For each of 13 films that contain copper, the table shows the minimum direct gap, ionisation energy and surface energy. These are calculated values (PBEsol, VASP).

```
crystal,crystal structure,film,minimum direct gap (eV),ionisation energy (eV),surface energy (J/m²)
CuCl(11-20),wurtzite,5.6 Å,2.099,5.505,0.0
LiCuS2(100),Pnnm,5.8 Å,1.212,6.332,0.3
CuAgSnSe3(010),Cm,4.1 Å,0.611,5.134,0.3
GaCuTeSe(010),Cc,4.1 Å,1.606,5.334,0.3
Cu2SiSeS2(010),Imm2,22.0 Å,0.391,4.584,0.4
Cu2SiS3(110),Cmc2_1,16.3 Å,1.385,5.378,0.4
CuH(11-20),wurtzite,5.7 Å,1.500,4.344,0.5
Li2AlCuAs2(11-20),R3m,8.3 Å,0.932,3.920,0.6
TaCuO3(11-20),R-3c,5.2 Å,2.063,5.692,0.9
LuZnCuAs2(11-20),P3m1,6.0 Å,0.295,4.287,1.0
AlIn2Cu3O6(010),C2/m,9.5 Å,0.378,4.224,1.1
AlGaCu2O4(11-20),P-3m1,5.8 Å,1.049,4.880,1.2
AlCuO2(11-20),P6_3/mmc,4.3 Å,1.343,4.659,1.6
```

The range of minimum direct gap runs from 0.295 eV for LuZnCuAs2(11-20) up to 2.099 eV for CuCl(11-20). Ordering the crystals by rising ionisation energy puts them roughly in order of rising minimum direct gap too. Compare LiCuS2(100) and GaCuTeSe(010). The ionisation energy is 6.332 eV for LiCuS2(100) and 5.334 eV for GaCuTeSe(010), so LiCuS2(100) has the higher ionisation energy. Still, its minimum direct gap of 1.212 eV is smaller than the 1.606 eV of GaCuTeSe(010).